### Results for crystals that contain lead: density and maximum atomic spin moment

The table lists the density and maximum atomic spin moment of 11 crystals that contain lead, which we calculate with PBEsol in VASP. We compute the mean atomic mass from the formula rather than from the simulations.

\begin{tabular}{lrrr}
\hline
crystal & density (g/cm³) & mean atomic mass (u) & max. spin moment of an atom (μB) \\
\hline
Ca2MnPbO6 (I4/m) & 6.1 & 43.8 & 2.69 \\
ZrTi2PbO6 (P4/mmm) & 7.0 & 49.0 & 0.59 \\
ZrMn2PbO6 (R3) & 7.1 & 50.4 & 4.16 \\
Mn5PbS6 (P3m1) & 4.2 & 56.2 & 4.13 \\
FeSnPb2O6 (P4/mmm) & 9.1 & 68.5 & 2.77 \\
ZrRuPb2O6 (I4/m) & 9.0 & 70.3 & 1.35 \\
CoPbSeO (Cmcm) & 8.2 & 90.3 & 2.22 \\
TiVCu3Pb3 (P4mm) & 10.5 & 113.9 & 1.95 \\
MnAgPtPb (P-42m) & 13.2 & 141.3 & 3.88 \\
BaMnPb2 (I4/mmm) & 8.1 & 151.7 & 3.58 \\
VPb3 (Pm-3n) & 10.8 & 168.1 & 2.65 \\
\hline
\end{tabular}

Among the crystals, ZrMn2PbO6 reaches the largest maximum atomic spin moment with 4.16 μB, while ZrTi2PbO6 shows the smallest maximum atomic spin moment with 0.59 μB. For these crystals, knowing the density tells us little about the maximum atomic spin moment. These calculations do not show whether all of these crystals can be made, and some of them exist only on paper.